The effective electron mass, mean nearest-neighbour distance and layer spacing in this table belong to 7 sheets that contain tellurium and result from calculations with r2SCAN+D3(BJ) in the unnamed code.

| crystal | form | electron mass (mₑ) | mean nearest-neighbour distance (Å) | layer spacing (Å) |
|---|---|---|---|---|
| Bi2Te3 | 2 layers | 0.10 | 3.10 | 10.699 |
| BiSbTeSe2 | 2 layers | 0.11 | 2.93 | 9.972 |
| TiGeTe6 | 2 layers | 0.13 | 2.78 | 6.922 |
| ThTe3 | 2 layers | 0.29 | 2.97 | 10.430 |
| GaTeCl | 3 layers | 0.31 | 2.33 | 7.219 |
| YSiTe3 | 2 layers | 0.35 | 2.59 | 7.316 |
| Mo3TeSeS4 | 2 layers | 0.52 | 2.44 | 6.518 |

Bi2Te3 has the largest mean nearest-neighbour distance in the table, 3.10 Å, and GaTeCl has the smallest, 2.33 Å. In general, a larger layer spacing goes with a larger mean nearest-neighbour distance in this table. GaTeCl and TiGeTe6 go against the tendency. The layer spacing of GaTeCl is larger (7.219 Å, compared with 6.922 Å), and still its mean nearest-neighbour distance is smaller: 2.33 Å compared with 2.78 Å.